Calculated values of band gaps across crystals of space group C2

We compute the band gaps of 8 crystals of space group C2 with WC, using GPAW, and collect the results in the table below. We relax all crystal structures with PBEsol before these calculations. The mean atomic mass column reflects the composition only and is not a result of the calculations.

| crystal | mean atomic mass (u) | band gap (eV) |
|---|---|---|
| B5Sb2AsN2 | 40.1 | 0.814 |
| SiGeSn2O8 | 38.8 | 2.675 |
| Si3Ge2SnN8 | 32.9 | 2.256 |
| NbMoCN | 53.7 | 0.000 |
| Si2Ge5Sn2Pb | 86.4 | 0.000 |
| SnC3O8 | 23.6 | 2.889 |
| Ge5Sn2Pb3 | 122.2 | 0.000 |
| Ga5Sb2AsN2 | 69.5 | 0.000 |

A higher mean atomic mass mostly goes with a smaller band gap in this set. SiGeSn2O8 and Si3Ge2SnN8 illustrate a departure: the mean atomic mass is 38.8 u for SiGeSn2O8 and 32.9 u for Si3Ge2SnN8, but the band gap of SiGeSn2O8 (2.675 eV) is larger than that of Si3Ge2SnN8 (2.256 eV). Measured band gaps are usually larger than those that WC gives.